The table below lists the minimum optical phonon frequency, volume per atom, maximum zone-centre phonon frequency without LO shift and Young's modulus of 14 crystals of space group C2/m that contain silver, calculated with EAM in LAMMPS 22 Jul 2025.

| crystal | min. optical phonon at Γ (cm⁻¹) | volume per atom (Å³) | max. phonon at Γ, no LO shift (cm⁻¹) | Young's modulus (GPa) |
|---|---|---|---|---|
| AgMo7 | 128 | 15.97 | 275.8 | 277.1 |
| Al2CuAg2 | 107 | 15.94 | 271.9 | 101.3 |
| Al6Ag | 101 | 16.67 | 268.4 | 71.5 |
| Ni2AgAu | 91 | 14.41 | 221.4 | 100.9 |
| Ag3W5 | 91 | 16.95 | 214.4 | 233.3 |
| CoCu2Ag | 87 | 13.33 | 248.8 | 82.3 |
| Co2Cu4Ag | 80 | 12.65 | 255.9 | 85.3 |
| CoAgAu2 | 76 | 15.48 | 193.5 | 113.8 |
| AgAuPd2 | 73 | 15.73 | 187.5 | 108.2 |
| Mg2Ag5 | 72 | 18.34 | 304.1 | 52.5 |
| AgAuPt2 | 65 | 15.58 | 188.8 | 129.0 |
| AgAu4 | 59 | 16.87 | 145.3 | 85.3 |
| AgAu6 | 58 | 16.89 | 142.2 | 84.1 |
| AgAu3Pd4 | 51 | 15.80 | 179.4 | 104.5 |

The table suggests that the minimum optical phonon frequency generally follows the maximum zone-centre phonon frequency without LO shift: crystals whose maximum zone-centre phonon frequency without LO shift is higher mostly have a minimum optical phonon frequency that is higher too. Looking closely, Mg2Ag5 and Ni2AgAu do not fit the pattern. The maximum zone-centre phonon frequency without LO shift is 304.1 cm⁻¹ for Mg2Ag5 and 221.4 cm⁻¹ for Ni2AgAu, while the minimum optical phonon frequency is 72 cm⁻¹ for Mg2Ag5 and 91 cm⁻¹ for Ni2AgAu, so the minimum optical phonon frequency of Mg2Ag5 is lower.